I ran PET-MAD-S 1.6 calculations in UPET 0.3.1 for 7 crystals of space group Pm, and the table collects the resulting formation energy and volume per atom.

```
crystal,formation energy (eV/atom),volume per atom (Å³)
Si2GeN4,-0.915,11.0
Al4Ga4SbAs7,-0.492,23.6
Pd3PtSi2Ge2,-0.491,15.6
ZrPd3Si3Ge,-0.421,15.8
AlCuAg4,0.042,16.0
GaIn3Ag3Sb,0.050,22.8
Si2Ge3C3,0.440,13.7
```

Si2Ge3C3 has the highest formation energy, at 0.440 eV/atom, while Si2GeN4 has the lowest, at -0.915 eV/atom. The volume per atom does not say much about the formation energy here. The two do not follow any clear pattern.